This table contains calculated density, formation energy and mean nearest-neighbour distance for 9 crystals that contain zirconium. Method: PBEsol. Program: GPAW 26.7.0. Mean atomic mass: obtained from the formula, not computed.

| crystal | structure | density (g/cm³) | formation energy (eV/atom) | mean nearest-neighbour distance (Å) | mean atomic mass (u) |
|---|---|---|---|---|---|
| Zr2Ta | P3m1 | 9.9 | 0.13 | 2.89 | 121.13 |
| ScZrCo4 | F-43m | 7.9 | -0.39 | 2.53 | 61.99 |
| ZrTi2TaSi4 | Pmm2 | 6.4 | -0.53 | 2.59 | 60.03 |
| ZrNbC2 | P4/nmm | 7.3 | -0.79 | 2.23 | 52.04 |
| Zr2Si | I4/mcm | 6.2 | -0.85 | 2.74 | 70.18 |
| ZrTiVN3 | P3m1 | 6.5 | -1.61 | 2.12 | 38.68 |
| ZrHfN2 | P4/mmm | 10.7 | -1.93 | 2.26 | 74.43 |
| ZrHfC2O8 | I-4m2 | 6.3 | -2.39 | 1.52 | 35.14 |
| ZrNbSi2O8 | I-4m2 | 4.7 | -2.87 | 1.72 | 30.69 |

Where the mean atomic mass is higher, the mean nearest-neighbour distance is mostly larger as well. An exception is ZrHfN2: its mean atomic mass is higher than that of ZrTi2TaSi4 (74.43 u against 60.03 u), but its mean nearest-neighbour distance is smaller (2.26 Å against 2.59 Å).